For 10 crystals that contain hafnium, the elastic constant C11 and longitudinal speed of sound were calculated with PBE in the unnamed plane-wave code and are given below.

```json
[
  {"crystal": "HfN", "structure": "rock salt", "C11 (GPa)": 571, "longitudinal speed of sound (km/s)": 5.9},
  {"crystal": "HfNbC2", "structure": "P4/mmm", "C11 (GPa)": 514, "longitudinal speed of sound (km/s)": 7.2},
  {"crystal": "Hf3NbO8", "structure": "P4/mmm", "C11 (GPa)": 385, "longitudinal speed of sound (km/s)": 6.4},
  {"crystal": "HfGeO4", "structure": "I4_1md", "C11 (GPa)": 374, "longitudinal speed of sound (km/s)": 6.5},
  {"crystal": "HfBe5", "structure": "P6/mmm", "C11 (GPa)": 266, "longitudinal speed of sound (km/s)": 6.9},
  {"crystal": "HfO2", "structure": "rutile", "C11 (GPa)": 261, "longitudinal speed of sound (km/s)": 6.1},
  {"crystal": "SrHfO3", "structure": "P4/mbm", "C11 (GPa)": 245, "longitudinal speed of sound (km/s)": 6.1},
  {"crystal": "Hf3Ge", "structure": "Pm-3n", "C11 (GPa)": 222, "longitudinal speed of sound (km/s)": 3.7},
  {"crystal": "HfPtBi", "structure": "I4mm", "C11 (GPa)": 156, "longitudinal speed of sound (km/s)": 3.0},
  {"crystal": "Hf4SeS7", "structure": "R3m", "C11 (GPa)": 83, "longitudinal speed of sound (km/s)": 3.7}
]
```

A higher longitudinal speed of sound mostly goes with a higher elastic constant C11. HfBe5 and HfN do not follow this: HfBe5 has the higher longitudinal speed of sound (6.9 km/s against 5.9 km/s), but its elastic constant C11 is lower (266 GPa against 571 GPa). HfNbC2 marks the upper end of the longitudinal speed of sound range with 7.2 km/s, and HfPtBi the lower end with 3.0 km/s.